The table lists 7 single layers. For each, it gives the energy above the bulk, effective electron mass and minimum direct gap. All values were calculated with r2SCAN+D3(BJ) in GPAW 26.7.0.

| crystal | energy above the bulk (J/m²) | electron mass (mₑ) | minimum direct gap (eV) |
|---|---|---|---|
| HgI2 | 0.195 | 0.467 | 2.30 |
| BiBr3 | 0.163 | 0.540 | 3.48 |
| Ga3In3Te2Se4 | 0.241 | 0.186 | 1.69 |
| AuBr | 0.268 | 1.839 | 2.28 |
| SiS2 | 0.289 | 0.279 | 2.65 |
| NbSeSBr2 | 0.262 | 0.850 | 1.50 |
| SbI3 | 0.182 | 0.427 | 2.56 |

In this set, the effective electron mass does not follow the minimum direct gap in any clear way. Group the crystals by whether they contain bromine. The 3 that do average 1.076 mₑ in effective electron mass. The others average 0.340 mₑ.